For 11 crystals that contain molybdenum, I calculated the Young's modulus, Debye temperature and minimum optical phonon frequency with MACE-MPA-0 as implemented in MACE. The results are collected in the following table.

| crystal | Young's modulus (GPa) | elastic Debye temperature (K) | min. optical phonon at Γ (cm⁻¹) |
|---|---|---|---|
| AlNiWMo (F-43m) | 110.75 | 266.9 | 57 |
| Ta2MoN3 (P-6) | 190.57 | 353.0 | 53 |
| TiMo (Cmmm) | 146.11 | 356.4 | 169 |
| HfIr2MoSi2 (Pmn2_1) | 245.87 | 358.1 | 76 |
| TaNbCo8Mo2 (P3m1) | 228.30 | 414.1 | 77 |
| TiCo4Mo (R-3m) | 204.67 | 436.9 | 63 |
| Hf2Mo3N5 (I4/mmm) | 254.98 | 445.3 | -32 |
| Ta2Co9Mo (R3m) | 281.95 | 448.1 | 85 |
| HfTa2Mo2C5 (C2/m) | 475.83 | 592.5 | 68 |
| CrW2MoN4 (P-3m1) | 484.34 | 607.9 | 86 |
| WMo5C6 (Amm2) | 429.85 | 622.7 | 127 |

There is a general tendency for the Young's modulus to be higher when the Debye temperature is higher. The tendency does not hold for TiCo4Mo and HfIr2MoSi2. The Debye temperature of TiCo4Mo is higher (436.9 K, against 358.1 K for HfIr2MoSi2). Its Young's modulus is lower (204.67 GPa, against 245.87 GPa). The lowest Young's modulus in this set is that of AlNiWMo (110.75 GPa), and the highest is that of CrW2MoN4 (484.34 GPa).

Negative entries in the phonon table stand for imaginary frequencies. Where one appears, I take it to mean that the structure is not stable as given.